# Minimum direct gap, electron affinity and ionisation energy for a set of films with (11-20) faces

Here we compare 12 films with (11-20) faces. For each one the table gives the minimum direct gap, electron affinity and ionisation energy. The values come from PBEsol+D3(BJ) calculations in VASP. The geometries are those relaxed with PBEsol, not with the method used for the values.

| crystal | crystal structure | film | minimum direct gap (eV) | electron affinity (eV) | ionisation energy (eV) |
|---|---|---|---|---|---|
| Al3InSb3As(11-20) | R3m | 17.3 Å | 0.4 | 4.267 | 4.712 |
| GaBSb2(11-20) | R3m | 8.0 Å | 0.7 | 4.402 | 4.670 |
| AgBiS2(11-20) | R-3m | 6.2 Å | 0.7 | 4.501 | 5.199 |
| InBAsP(11-20) | P3m1 | 3.7 Å | 1.1 | 4.369 | 5.382 |
| ZnSiN2(11-20) | P3m1 | 9.1 Å | 1.1 | 4.089 | 5.172 |
| Cd2AsBr(11-20) | P3m1 | 6.7 Å | 1.1 | 4.191 | 5.305 |
| GeSn(11-20) | P3m1 | 4.3 Å, H-capped | 1.8 | 3.412 | 4.916 |
| K4TeSe(11-20) | R-3m | 5.6 Å | 1.9 | 1.700 | 3.607 |
| AlGaInP3(11-20) | P3m1 | 4.0 Å | 2.1 | 3.770 | 5.677 |
| MgZnSe2(11-20) | R3m | 12.2 Å | 2.1 | 3.851 | 5.931 |
| Na2Li2TeSe(11-20) | R3m | 11.8 Å | 2.2 | 2.369 | 4.604 |
| AlBN2(11-20) | P3m1 | 8.6 Å | 2.7 | 2.457 | 5.174 |

At the top of the minimum direct gap scale stands AlBN2(11-20), with 2.7 eV. At the bottom stands Al3InSb3As(11-20), with 0.4 eV. As a rule, a larger minimum direct gap comes with a smaller electron affinity. The rule is a tendency, not a law. An exception is MgZnSe2(11-20) against GeSn(11-20): MgZnSe2(11-20) has the larger minimum direct gap of the two (2.1 eV against 1.8 eV), yet its electron affinity of 3.851 eV is larger than that of GeSn(11-20) (3.412 eV). The mean minimum direct gap is 0.9 eV for the 3 crystals that contain arsenic and 1.7 eV for all others.